### Data brief: density, mean nearest-neighbour distance and maximum atomic spin moment of crystals of space group Cm that contain platinum

The table lists the density, mean nearest-neighbour distance and maximum atomic spin moment of 6 crystals of space group Cm that contain platinum, calculated with PBE in VASP. The mean atomic mass column followed directly from each formula and was not calculated.

```
crystal     mean atomic mass (u)  density (g/cm³)  mean nearest-neighbour distance (Å)  max. spin moment of an atom (μB)
NiAuPdPt                   139.3           15.295                                 2.68                             0.786
CoPd2Pt                    116.7           13.390                                 2.67                             2.081
FePtB                       87.2           12.996                                 2.07                             2.430
MnFePt                     102.0           12.737                                 2.53                             2.694
FeCo2Pt                     92.2           12.242                                 2.54                             2.812
Ce2CdPt2Pb                 165.0           11.068                                 2.84                             0.651
```

Where the maximum atomic spin moment was larger, the mean atomic mass was usually lower. Against this, MnFePt had a larger maximum atomic spin moment than FePtB (2.694 μB and 2.430 μB), while its mean atomic mass was higher (102.0 u and 87.2 u).

The 3 crystals that contain iron had a mean maximum atomic spin moment of 2.645 μB. The others had a mean of 1.173 μB. The maximum atomic spin moment was largest for FeCo2Pt, with 2.812 μB, and smallest for Ce2CdPt2Pb, with 0.651 μB.